Change in volume per atom and distance to the site's neighbours across hafnium-doped crystals

The change in volume per atom and distance to the site's neighbours below were calculated for 9 hafnium-doped crystals with PET-OMat-S+D3(BJ), using UPET 0.3.1.

```
crystal   crystal structure                      defect  change in volume (%)  mean distance to neighbours (Å)
TaP                  I4_1md  Hf-doped, cell of 36 atoms                  0.67                             2.55
InSe                    R3m  Hf-doped, cell of 28 atoms                 -0.81                             2.60
SrTiO3     cubic perovskite  Hf-doped, cell of 35 atoms                  2.29                             2.04
Si3Ge3N8                 R3  Hf-doped, cell of 28 atoms                  3.93                             2.04
Zr4Ru2N               Fd-3m  Hf-doped, cell of 28 atoms                 -0.15                             2.67
ZrSe2             CdI2 type  Hf-doped, cell of 27 atoms                 -0.05                             2.67
LiNbO3                  R-3  Hf-doped, cell of 40 atoms                  2.13                             2.09
BaTiO3                  R3m  Hf-doped, cell of 35 atoms                  1.35                             2.04
ZrO2               P4_2/nmc  Hf-doped, cell of 24 atoms                 -0.32                             2.06
```

Mean distance to the site's neighbours: 2.06 Å for the 4 crystals that contain oxygen, 2.51 Å for the others. Change in volume per atom and distance to the site's neighbours mostly run opposite: a larger change in volume per atom usually comes with a smaller distance to the site's neighbours. Hf-doped TaP and Hf-doped ZrO2 are an exception. With 0.67 % against -0.32 %, Hf-doped TaP has the larger change in volume per atom, yet its distance to the site's neighbours of 2.55 Å is larger than the 2.06 Å of Hf-doped ZrO2.